The table contains 8 silicon-doped crystals that contain germanium together with their substitution energy and gap between filled and empty levels, which were calculated with PBEsol in VASP 6.6.1.

```
crystal     crystal structure                             defect  substitution energy (eV)  gap between filled and empty levels (eV)
MgGa2GeN4                 I-4         Si-doped, cell of 40 atoms                      −0.3                                       0.0
GeBiSbTe4                   –  Si-doped, sheet, cell of 28 atoms                       0.7                                       0.0
GeP                         –  Si-doped, sheet, cell of 36 atoms                      −0.3                                       1.6
Mg2GeSnO6                  R3         Si-doped, cell of 40 atoms                      −2.7                                       3.2
ZnCu2GeTe4              I-42m         Si-doped, cell of 32 atoms                       0.0                                       0.0
ZrHfGe2O8                 I-4         Si-doped, cell of 24 atoms                      −3.0                                       4.1
Ge                   P6_3/mmc         Si-doped, cell of 36 atoms                       0.1                                       0.0
ZnCu2GeS4               I-42m         Si-doped, cell of 40 atoms                      −0.8                                       0.6
```

Of all the crystals in the table, Si-doped GeBiSbTe4 had the highest substitution energy (0.7 eV), and Si-doped ZrHfGe2O8 had the lowest substitution energy (−3.0 eV). Crystals with a higher substitution energy tended to have a smaller gap between filled and empty levels. Si-doped GeP and Si-doped ZnCu2GeS4 went against this. With −0.3 eV, Si-doped GeP had a higher substitution energy than Si-doped ZnCu2GeS4, which had −0.8 eV. Even so, the gap between filled and empty levels of Si-doped GeP, 1.6 eV, was larger than that of Si-doped ZnCu2GeS4, 0.6 eV.

The defect energies were for neutral defects, with atoms exchanged with the pure elements.